**The elastic constant C44 and Debye temperature of crystals that contain sulfur**

Calculations with PET-OMat-S in UPET 0.3.1 give the elastic constant C44 and Debye temperature of the 12 crystals that contain sulfur collected in the table.

```
crystal,C44 (GPa),elastic Debye temperature (K)
LaCrSO2 (P4/mmm),35.3,468.4
GeS (R3m),34.7,281.6
MgZnCd2S4 (I-4),30.1,274.1
MgZn4S5 (R3m),25.1,352.7
Cd2HgSe2S (I-4m2),22.7,176.5
ZnPbS2 (R-3m),22.6,151.0
Zn4CdSe3S2 (R3m),22.2,268.9
Zn3Cd3SeS5 (P3m1),20.2,260.0
Zn3Cd2TeS4 (R3m),18.2,244.1
Nb2InAsS4 (P-3m1),9.6,266.4
Pb4TeSeS2 (P3m1),8.3,105.3
GaInS3 (R3c),8.1,243.2
```

By and large, Debye temperature and elastic constant C44 rise together in this table, with a higher Debye temperature usually meaning a higher elastic constant C44. An exception is Nb2InAsS4: its Debye temperature is higher than that of Cd2HgSe2S (266.4 K against 176.5 K), yet its elastic constant C44 is lower (9.6 GPa against 22.7 GPa). Compare Zn4CdSe3S2 and Nb2InAsS4. Their Debye temperature is almost equal, at 268.9 K and 266.4 K, whereas the elastic constant C44 is 22.2 GPa for the one and 9.6 GPa for the other.